## Outward shift of the neighbours, defect formation energy and maximum shift of a host atom across point defects in crystals that contain hafnium

The table below lists outward shift of the neighbours, defect formation energy and maximum shift of a host atom for 10 point defects in crystals that contain hafnium. All values are calculated, using MACE-MPA-0 in MACE 0.3.16.

```
crystal     crystal structure                                                     defect  mean outward shift of neighbours (Å)  defect formation energy (eV)  max. shift of a host atom (Å)
HfSiGe2O8                  P2                 Ge vacancy (site 1 of 2), cell of 23 atoms                                  0.13                          9.77                          0.264
Zr3Hf3N4O6                 Cm                  O vacancy (site 2 of 6), cell of 31 atoms                                  0.16                          6.31                          0.220
HfTiO4                 P2_1/m        O vacancy (next to 2 Hf and 1 Ti), cell of 23 atoms                                  0.12                          5.25                          0.498
HfSiGeSnO8              I-4m2                  O vacancy (2-fold site), cell of 23 atoms                                 −0.19                          5.24                          0.222
HfNb2VC4                  R3m                                V vacancy, cell of 31 atoms                                  0.08                          5.12                          0.088
ZrHf2Si3N8                 P1                  N vacancy (site 1 of 8), cell of 27 atoms                                  0.11                          2.88                          0.361
HfTi4N5                  I4/m        N vacancy (next to 1 Hf and 5 Ti), cell of 29 atoms                                  0.08                          2.71                          0.106
HfTi2Nb2N5               C2/m  N vacancy (next to 2 Hf, 1 Nb and 3 Ti), cell of 29 atoms                                  0.05                          2.45                          0.093
Hf3Ge2                 P4/mbm                 Hf vacancy (4-fold site), cell of 29 atoms                                 −0.02                          1.43                          0.147
Hf2SiGeTe2              P-4m2                        Ge-on-Si antisite, cell of 24 atoms                                  0.02                          0.19                          0.031
```

- Of all these crystals, the Ge vacancy in HfSiGe2O8 has the highest defect formation energy and the Ge-on-Si antisite in Hf2SiGeTe2 the lowest. The values are 9.77 eV and 0.19 eV.
- Crystals with a higher defect formation energy mostly have a larger outward shift of the neighbours as well. It's a tendency, not a rule.
- The N vacancy in HfTi4N5 and the O vacancy in HfSiGeSnO8 are a counterexample. With 5.24 eV against 2.71 eV, the O vacancy in HfSiGeSnO8 has the higher defect formation energy. But its outward shift of the neighbours is smaller: −0.19 Å, against 0.08 Å for the N vacancy in HfTi4N5.
- The mean defect formation energy is 6.64 eV for the 4 crystals that contain oxygen. For all others it is 2.46 eV.
- The defect formation energy is almost equal for the O vacancy in HfTiO4 (5.25 eV) and the O vacancy in HfSiGeSnO8 (5.24 eV). The outward shift of the neighbours is not. It is 0.12 Å for the O vacancy in HfTiO4 and −0.19 Å for the O vacancy in HfSiGeSnO8.

The defects are neutral. Their energies are for atoms exchanged with the pure elements.